## Results for crystals that contain palladium: density of states near the Fermi level, elastic constant C12, minimum optical phonon frequency and elastic constant C44

The table below lists density of states near the Fermi level, elastic constant C12, minimum optical phonon frequency and elastic constant C44 for 14 crystals that contain palladium, all calculated with PBE in VASP 6.6.1.

| crystal | DOS within 0.2 eV of the Fermi level (states/eV per atom) | C12 (GPa) | min. optical phonon at Γ (cm⁻¹) | C44 (GPa) |
|---|---|---|---|---|
| MnAlNiPd (P4mm) | 0.5 | 129 | 128.1 | 94.2 |
| PdCu3N (Pm-3m) | 0.1 | 108 | 130.6 | 49.7 |
| FePd (P4/mmm) | 0.7 | 67 | 163.4 | 96.1 |
| NaScPd2 (P4/mmm) | 0.4 | 43 | 84.6 | 26.6 |
| YZnAlPd (F-43m) | 0.4 | 81 | 88.6 | 11.9 |
| LiGa2Pd (Heusler) | 0.3 | 78 | 133.4 | 59.1 |
| SrGa2Pd2 (I4/mmm) | 0.6 | 39 | 62.2 | 26.2 |
| Al2AgPd (Heusler) | 0.2 | 118 | 99.4 | 67.1 |
| Ni2PdSn (Heusler) | 0.6 | 161 | 146.5 | 86.0 |
| Zn2NiPd (P4/mmm) | 0.4 | 155 | 139.2 | 84.3 |
| LiMgAuPd (F-43m) | 0.3 | 86 | 122.4 | 43.4 |
| LaPd2Sn (P4/mmm) | 0.5 | 76 | -31.6 | 10.2 |
| Pd2Si (I4/mmm) | 0.4 | 143 | 154.6 | 45.0 |
| Pd2TeSe (P-6m2) | 0.6 | 107 | 75.4 | 7.3 |

For the elastic constant C44, the extremes are FePd (96.1 GPa) and Pd2TeSe (7.3 GPa). The minimum optical phonon frequency and the elastic constant C44 tend to go up together: where the minimum optical phonon frequency is higher, the elastic constant C44 is mostly higher as well. The tendency does not hold for Pd2Si and MnAlNiPd. The minimum optical phonon frequency is 154.6 cm⁻¹ for Pd2Si and 128.1 cm⁻¹ for MnAlNiPd, while the elastic constant C44 is 45.0 GPa and 94.2 GPa respectively, so the elastic constant C44 of Pd2Si is lower. Although MnAlNiPd and PdCu3N share nearly the same minimum optical phonon frequency, 128.1 cm⁻¹ and 130.6 cm⁻¹, their elastic constants C44 of 94.2 GPa and 49.7 GPa are clearly different. Among the crystals that contain nickel, 3 in number, the mean elastic constant C44 is 88.2 GPa. For the other crystals it is 40.2 GPa. Whenever you see a negative value among the phonon frequencies here, read it as an imaginary frequency. That is the sign that the structure is unstable in this form.